Calculated values of defect formation energy and outward shift of the neighbours for 11 point defects in crystals that contain sulfur follow. Method: MACE-MPA-0+D3(BJ). Program: MACE 0.3.16.

```
crystal      crystal structure                                                                defect  defect formation energy (eV)  mean outward shift of neighbours (Å)
Cu2HgGeS4                I-42m  S vacancy, +1.5% biaxial strain in the (001) plane, cell of 31 atoms                          1.84                                  -0.2
Mo2SeS3                   P3m1                                    S-on-Se antisite, cell of 24 atoms                         -0.50                                   0.0
Cd4Hg2Se3S3                 Cm                  Se vacancy (next to 3 Cd and 1 Hg), cell of 23 atoms                          2.03                                  -0.2
WMoTeS3                   Imm2                                    S-on-Te antisite, cell of 24 atoms                         -1.51                                  -0.1
ZnHgS2                    P3m1                                   Hg-on-Zn antisite, cell of 36 atoms                          1.23                                   0.2
Hf2SeS3                   P3m1                                    S-on-Se antisite, cell of 24 atoms                         -0.52                                   0.0
Mo4Te3Se4S                P3m1                     Se-on-Te antisite (site 1 of 3), cell of 48 atoms                         -0.81                                   0.0
ZrHf2TiS8                    –            S vacancy (next to 2 Hf and 1 Ti), sheet, cell of 35 atoms                          2.45                                   0.3
Be4CdSe4S                 Imm2                           Be vacancy (next to 4 Se), cell of 29 atoms                          2.66                                   0.0
BPS4                      I222  P vacancy, +2.4% biaxial strain in the (001) plane, cell of 35 atoms                          2.23                                  -0.5
Zn2SeS                    P3m1                      S-on-Se antisite (site 2 of 2), cell of 32 atoms                         -0.37                                  -0.1
```

No clear relation between the defect formation energy and the outward shift of the neighbours is seen in this table. The Be vacancy in Be4CdSe4S has the highest defect formation energy in the table (2.66 eV), and the S-on-Te antisite in WMoTeS3 has the lowest defect formation energy (-1.51 eV).

Neutral defects only. The reference for exchanged atoms is the pure elements.